# Films with (10-10) faces: surface energy, band gap and ionisation energy

8 films with (10-10) faces with their surface energy, band gap and ionisation energy, calculated with PBE in VASP.

```
crystal          crystal structure    film  surface energy (J/m²)  band gap (eV)  ionisation energy (eV)
HfSiO4(10-10)               P6_3mc   5.1 Å                   0.43          4.528                     7.6
MgS(10-10)                  P6_3mc   7.0 Å                   0.58          2.785                     6.6
Mg3Te2Se(10-10)             P6_3mc  11.7 Å                   0.29          2.137                     5.7
CaMgS2(10-10)                 R-3m   5.6 Å                   0.78          2.092                     4.6
AlInSe3(10-10)                 R32   3.9 Å                   0.03          1.323                     5.9
HgSe(10-10)                 P3_221   4.9 Å                   0.32          0.912                     5.3
BP(10-10)                 wurtzite  13.8 Å                   1.45          0.496                     5.0
TiSiC2(10-10)               P6_3mc  11.1 Å                   1.73          0.252                     3.2
```

HfSiO4(10-10) has the highest ionisation energy (7.6 eV), and TiSiC2(10-10) has the lowest ionisation energy (3.2 eV). On the whole, the larger the band gap, the higher the ionisation energy. CaMgS2(10-10) and HgSe(10-10) go against this. CaMgS2(10-10) has the larger band gap (2.092 eV against 0.912 eV) but a lower ionisation energy (4.6 eV against 5.3 eV).